## Table: density and mean nearest-neighbour distance for crystals of space group C2/m

This table holds the density and mean nearest-neighbour distance for 14 crystals of space group C2/m. None of it is measured: the numbers were computed with PET-OMAD-S, using UPET 0.3.1. The mean atomic mass column is taken from the formula, not from any of the runs. These results do not show whether all the crystals here can be made. Some of them exist only on paper.

| crystal | density (g/cm³) | mean atomic mass (u) | mean nearest-neighbour distance (Å) |
|---|---|---|---|
| Hf3SiO8 | 8.602 | 57.63 | 1.91 |
| MgBe2PN | 2.697 | 17.46 | 1.95 |
| Na2MgGeO4 | 4.160 | 25.86 | 2.04 |
| MgZn7O8 | 6.547 | 38.12 | 2.12 |
| Ta2Nb4N3 | 10.861 | 86.17 | 2.14 |
| Ta2NbW2C5 | 13.701 | 88.25 | 2.17 |
| Ge7C | 5.484 | 65.05 | 2.18 |
| Zr4Hf2C3N3 | 9.145 | 66.66 | 2.27 |
| W2MoSi4Ge2 | 9.610 | 80.14 | 2.60 |
| W7Mo | 18.325 | 172.85 | 2.73 |
| Ge5Sn2Se7 | 5.984 | 82.38 | 2.76 |
| Cd3SnTe2Se2 | 7.073 | 108.64 | 2.84 |
| Pb2TeSe | 8.345 | 155.24 | 3.08 |
| Pb4TeSe3 | 8.240 | 149.16 | 3.09 |

Where the mean nearest-neighbour distance is larger, the mean atomic mass is usually higher too. For Zr4Hf2C3N3 and Ta2Nb4N3 the rule breaks down. The mean nearest-neighbour distance is 2.27 Å for Zr4Hf2C3N3 and 2.14 Å for Ta2Nb4N3, while the mean atomic mass is 66.66 u for Zr4Hf2C3N3 and 86.17 u for Ta2Nb4N3, so the mean atomic mass of Zr4Hf2C3N3 is lower. W2MoSi4Ge2 and Ta2NbW2C5 are another exception: W2MoSi4Ge2 has the larger mean nearest-neighbour distance (2.60 Å against 2.17 Å), yet its mean atomic mass is lower (80.14 u against 88.25 u). The largest mean nearest-neighbour distance belongs to Pb4TeSe3, with 3.09 Å, and the smallest mean nearest-neighbour distance to Hf3SiO8, with 1.91 Å. W7Mo and Ge5Sn2Se7 have nearly the same mean nearest-neighbour distance, 2.73 Å and 2.76 Å, but clearly different values of the mean atomic mass, 172.85 u and 82.38 u.